**Films that contain tantalum: calculated density of states near the Fermi level and work function**

Using VASP 6.6.1, I obtained the density of states near the Fermi level and work function of 8 films that contain tantalum at the rev-vdW-DF2 level. These calculated values are listed in the table. All calculations start from structures that I relaxed previously with PBE.

```
crystal         crystal structure                    film  DOS within 0.2 eV of the Fermi level (states/eV per atom)  work function (eV)
TaIrSi(010)                  Pnma                   7.6 Å                                                      0.691                5.10
TaNb2N3(10-10)                  –  8 Å, Ta at the surface                                                      0.477                4.22
TiTaNbC3(010)                Imm2                   8.9 Å                                                      0.278                3.96
ZrTaCN(11-20)                P3m1                   9.4 Å                                                      0.434                3.97
TaNiSi2(100)               Pmn2_1                   4.1 Å                                                      0.601                4.58
Ta2CoMo(110)              Heusler                   8.9 Å                                                      0.881                4.82
TaAl3(100)                 I4/mmm                   7.7 Å                                                      0.538                4.55
TaNbAsP(010)                 Imm2                   6.8 Å                                                      0.596                4.89
```

On the whole, the density of states near the Fermi level rises with the work function: where the work function is larger, the density of states near the Fermi level is mostly higher too. I find a departure from this tendency in TaIrSi(010) and Ta2CoMo(110). The work function is 5.10 eV for TaIrSi(010) and 4.82 eV for Ta2CoMo(110), so it is larger for TaIrSi(010), yet the density of states near the Fermi level of TaIrSi(010), 0.691 states/eV per atom, is lower than the 0.881 states/eV per atom of Ta2CoMo(110). Splitting the table, the 3 crystals that contain niobium average 0.450 states/eV per atom in density of states near the Fermi level, while the others average 0.629 states/eV per atom. At 0.881 states/eV per atom, the density of states near the Fermi level of Ta2CoMo(110) is the highest in the table. The lowest density of states near the Fermi level, 0.278 states/eV per atom, belongs to TiTaNbC3(010).